## Calculated volume per atom, maximum zone-centre phonon frequency without LO shift and minimum optical phonon frequency for a set of crystals that contain ruthenium

Listed below are 15 crystals that contain ruthenium together with their volume per atom, maximum zone-centre phonon frequency without LO shift and minimum optical phonon frequency. These quantities were computed with CHGNet 0.3.0, and the calculations were run in the chgnet package.

| crystal | structure | volume per atom (Å³) | max. phonon at Γ, no LO shift (cm⁻¹) | min. optical phonon at Γ (cm⁻¹) |
|---|---|---|---|---|
| ThRu2 | cubic Laves | 18.78 | 47 | −92 |
| NbRu3 | Cu3Au type | 15.01 | 108 | 44 |
| IrRu | WC type | 14.20 | 148 | 96 |
| BaRu2As2 | I4/mmm | 21.92 | 167 | 48 |
| MnAlRu2 | Heusler | 13.36 | 188 | −50 |
| RuP2 | Pnnm | 15.03 | 302 | −116 |
| TiRu2PbO6 | R3 | 12.09 | 482 | 71 |
| LaScRuBiO6 | R3 | 13.30 | 572 | 80 |
| Fe2RuBiO6 | R3 | 12.17 | 572 | 70 |
| VIr2RuO8 | Cmm2 | 10.79 | 613 | −29 |
| Ru3O4 | Fd-3m | 11.30 | 638 | −99 |
| TaIr2RuO8 | Cmm2 | 11.26 | 673 | 35 |
| SrCaRu2O6 | P4/mmm | 12.38 | 709 | −214 |
| AlRuBi2O6 | P4/mmm | 11.90 | 761 | −287 |
| KRuSn2O6 | P4/mmm | 13.29 | 849 | −294 |

Of all the entries, BaRu2As2 shows the largest volume per atom (21.92 Å³), while VIr2RuO8 shows the smallest volume per atom (10.79 Å³). The table shows a tendency for the volume per atom to decrease as the maximum zone-centre phonon frequency without LO shift increases, such that crystals with a higher maximum zone-centre phonon frequency without LO shift mostly have a smaller volume per atom. KRuSn2O6 and VIr2RuO8 do not follow the tendency. The maximum zone-centre phonon frequency without LO shift is 849 cm⁻¹ for KRuSn2O6 and 613 cm⁻¹ for VIr2RuO8, so higher for KRuSn2O6, while the volume per atom of KRuSn2O6 (13.29 Å³) is larger than that of VIr2RuO8 (10.79 Å³). The phonon frequencies are tabulated with imaginary values shown as negative. An imaginary frequency signifies that this form of the structure is not stable.